Using VASP 6.6.1 at the rev-vdW-DF2 level, we calculated the defect formation energy, maximum shift of a host atom and gap between filled and empty levels of 7 tellurium interstitials. The values are listed below.

```
crystal      crystal structure                                                                       defect  defect formation energy (eV)  max. shift of a host atom (Å)  gap between filled and empty levels (eV)
WTe2                  P6_3/mmc                                            Te interstitial, cell of 25 atoms                           4.3                            0.4                                     0.000
WMoTe4                   P-6m2  Te interstitial, −1.5% biaxial strain in the (0001) plane, cell of 25 atoms                           4.2                            0.4                                     0.000
Mo2Te3Se                  P3m1                                            Te interstitial, cell of 25 atoms                           3.5                            2.9                                     0.429
WMo3Te6Se2                Pmm2                                            Te interstitial, cell of 25 atoms                           3.4                            2.8                                     0.152
GeSb2Te4                   R3m                                            Te interstitial, cell of 29 atoms                           2.3                            1.1                                     0.000
Ge2Sb2Te5                P-3m1                                            Te interstitial, cell of 37 atoms                           2.2                            1.1                                     0.062
GeSb2Te2Se2                R3m                                            Te interstitial, cell of 29 atoms                           2.1                            1.3                                     0.043
```

The 3 crystals that contain selenium have a mean gap between filled and empty levels of 0.208 eV, compared with 0.015 eV for the others. If the crystals are compared in pairs, the one with the larger maximum shift of a host atom usually also has the larger gap between filled and empty levels. The Te interstitial in GeSb2Te2Se2 and the Te interstitial in Ge2Sb2Te5 go against this tendency. The maximum shift of a host atom is larger for the Te interstitial in GeSb2Te2Se2 (1.3 Å) than for the Te interstitial in Ge2Sb2Te5 (1.1 Å), whereas the gap between filled and empty levels of the Te interstitial in GeSb2Te2Se2, 0.043 eV, is smaller than that of the Te interstitial in Ge2Sb2Te5, 0.062 eV. Each defect is neutral, and its energy is calculated with the pure elements as the source or sink of atoms.